Calculated formation energy and net spin moment per atom for crystals that contain tantalum

For 13 crystals that contain tantalum I calculated the formation energy and net spin moment per atom with PBE, using GPAW, and collected the results in the table below.

| crystal | formation energy (eV/atom) | net moment per atom (μB) |
|---|---|---|
| HfTa2NiO8 (P2) | −2.607 | 0.167 |
| TaNbV2O8 (Immm) | −2.507 | 0.329 |
| TaFeO4 (P2_1/c) | −2.115 | 0.000 |
| TaNbMo2O8 (P-1) | −2.051 | 0.492 |
| TaFePb2O6 (P4/mmm) | −1.724 | 0.415 |
| TaCrN2 (P-6) | −0.593 | 0.286 |
| TaVSe8 (P422) | −0.446 | 0.046 |
| TaMnSi4 (C2/m) | −0.325 | 0.108 |
| TaVTe5Se3 (P1) | −0.308 | 0.065 |
| TaAl4Co2Mo (Pmm2) | −0.142 | 0.208 |
| Ta4Co2WMo (P4/mmm) | −0.111 | 0.253 |
| TaCo4Mo (F-43m) | −0.087 | 0.304 |
| TaMnFe4 (P-6m2) | −0.080 | 1.664 |

For these crystals, knowing the formation energy doesn't tell you much about the net spin moment per atom.